**Calculated minimum direct gaps of crystals of space group P-3m1 that contain oxygen**

The 8 crystals of space group P-3m1 that contain oxygen in the table below were treated with G0W0@PBE in VASP 6.6.1, and their calculated minimum direct gaps are listed. The geometries were taken from earlier relaxations performed with r2SCAN. The mean atomic mass is not a calculated quantity but follows directly from the chemical formula.

```json
[
  {"crystal": "Y2O3", "minimum direct gap (eV)": 5.906, "mean atomic mass (u)": 45.16},
  {"crystal": "Nb2SnO6", "minimum direct gap (eV)": 2.164, "mean atomic mass (u)": 44.50},
  {"crystal": "AlInCu2O4", "minimum direct gap (eV)": 2.650, "mean atomic mass (u)": 41.61},
  {"crystal": "La2O3", "minimum direct gap (eV)": 5.851, "mean atomic mass (u)": 65.16},
  {"crystal": "Bi2O3", "minimum direct gap (eV)": 2.015, "mean atomic mass (u)": 93.19},
  {"crystal": "ZrHf2O6", "minimum direct gap (eV)": 5.142, "mean atomic mass (u)": 60.47},
  {"crystal": "TiSiO4", "minimum direct gap (eV)": 5.803, "mean atomic mass (u)": 23.32},
  {"crystal": "Mg2ZnO3", "minimum direct gap (eV)": 5.322, "mean atomic mass (u)": 27.00}
]
```

We find no evident correlation between the minimum direct gap and the mean atomic mass across these crystals.